Calculated values of the maximum lasting d-shell moment, quasiparticle mass enhancement and maximum instantaneous d-shell moment follow for 10 crystals of three elements. The method is PBEsol+DMFT, and the program is w2dynamics. The geometries come from an earlier relaxation with r2SCAN. The calculations assume a paramagnet at 600 K.

```
crystal,structure,max. lasting moment of a d shell (μB),mass enhancement,max. instantaneous moment of a d shell (μB)
LiPd2Sn,Heusler,0.004,1.01,0.6
Pd4SiGe,P4/mmm,0.018,1.02,0.8
TiTa3C4,Pmmm,0.026,1.02,1.5
TiTaSi4,Amm2,0.086,1.05,1.6
Zr2NbN3,P-3m1,0.083,1.05,1.6
TaCuRu2,Heusler,0.147,1.13,1.5
MoSiC2,R3m,0.168,1.15,1.7
VNi4Mo,Pmmn,0.172,1.36,1.9
Ba2MoO4,I4/mmm,1.017,2.21,1.9
NiPdO2,R-3m,1.068,3.08,1.5
```

Crystals with a larger maximum lasting d-shell moment mostly have a larger quasiparticle mass enhancement as well. The maximum lasting d-shell moment ranges from 0.004 μB for LiPd2Sn to 1.068 μB for NiPdO2.